Calculated change in volume per atom and distance to the site's neighbours for point defects in crystals that contain nitrogen

The change in volume per atom and distance to the site's neighbours given here for 8 point defects in crystals that contain nitrogen were obtained by calculation, using PBE as implemented in CP2K.

```
crystal    crystal structure                                             defect  change in volume (%)  mean distance to neighbours (Å)
WMoN2               P6_3/mmc                                              25% O                17.397                           2.4009
TaNb5N6                  R32                                             20% Bi                 8.155                           2.5037
NaPN2                  I-42d                         Sb-doped, cell of 32 atoms                 5.428                           1.9905
Ga2AsN                   R3m                                             25% Te                 5.421                           2.6041
HfTiBN                   R3m                                              25% C                 0.773                           2.2428
InN                 wurtzite  5.56% C, −1.5% biaxial strain in the (0001) plane                 0.470                           2.1692
Nb3W2C2N3               P3m1                                            12.5% B                 0.391                           2.2394
Al2Ga2P3N                 Pm                                            16.7% S                 0.234                           2.4243
```

The distance to the site's neighbours ranges from 1.9905 Å for Sb-doped NaPN2 to 2.6041 Å for Ga2AsN with 25% Te. Knowing the distance to the site's neighbours of a crystal in this set does not tell you much about its change in volume per atom. The distance to the site's neighbours hardly separates WMoN2 with 25% O (2.4009 Å) from Al2Ga2P3N with 16.7% S (2.4243 Å), whereas the change in volume per atom does: 17.397 % for WMoN2 with 25% O and 0.234 % for Al2Ga2P3N with 16.7% S.